# Calculated maximum gap near the Fermi level and maximum atomic spin moment of point defects in crystals that contain oxygen

For 16 point defects in crystals that contain oxygen, the maximum gap near the Fermi level and maximum atomic spin moment were calculated with the unnamed plane-wave code at the PBEsol0 level. The results are given in the table. The geometries used were obtained from a preceding relaxation with PBEsol.

```
crystal	crystal structure	defect	max. gap near the Fermi level (eV)	max. spin moment of an atom (μB)
La2O3	C2/m	16.7% Ba, −4.5% biaxial strain in the (11-20) plane	3.096	0.6
Li5TaO5	C2/m	W-doped, cell of 66 atoms	3.208	0.4
Li2FeCoO4	R-3m	Cd-doped, cell of 32 atoms	1.449	0.8
Zr2HfGeO8	Pm	Sc-doped, cell of 24 atoms	4.865	0.5
Mg3MnO4	C2/m	Mg-on-Mn antisite, cell of 32 atoms	4.508	4.2
ZnGa2O4	spinel	Cu-doped, cell of 28 atoms	2.146	0.6
SnSiO4	P2	Sn vacancy (site 1 of 2), cell of 35 atoms	2.237	0.4
ScFeO3	R32	Sc vacancy, cell of 39 atoms	2.778	4.0
Al2GaInO6	Cm	Pb-doped, cell of 40 atoms	1.593	0.3
NiSb2O4	P4_2/mbc	Ni vacancy, cell of 27 atoms	2.292	1.7
SiGeN2O	P2_1	B-doped, cell of 30 atoms	4.079	0.4
NaLiNb2O6	R3	F-doped, cell of 40 atoms	4.492	0.2
Ba4Ti2PtO10	Cmce	H interstitial, cell of 35 atoms	3.098	0.5
ScGa2InO6	R3	Sc vacancy, cell of 39 atoms	2.808	0.6
Zr2HfTiO8	C222	Zr vacancy, cell of 35 atoms	1.928	0.9
ZrHfSiGeO8	I-4	Ta-doped, cell of 48 atoms	3.978	0.4
```

Of all entries, Sc-doped Zr2HfGeO8 has the largest maximum gap near the Fermi level and Cd-doped Li2FeCoO4 the smallest, with 4.865 eV and 1.449 eV respectively. For the crystals listed, the maximum atomic spin moment does not follow the maximum gap near the Fermi level in any evident way. A pair with closely matching maximum gaps near the Fermi level is formed by the Sc vacancy in ScFeO3 (2.778 eV) and the Sc vacancy in ScGa2InO6 (2.808 eV). Their maximum atomic spin moments are nevertheless clearly apart, at 4.0 μB and 0.6 μB. For the 3 entries that contain germanium, the maximum gap near the Fermi level averages 4.307 eV. The remaining entries average 2.741 eV.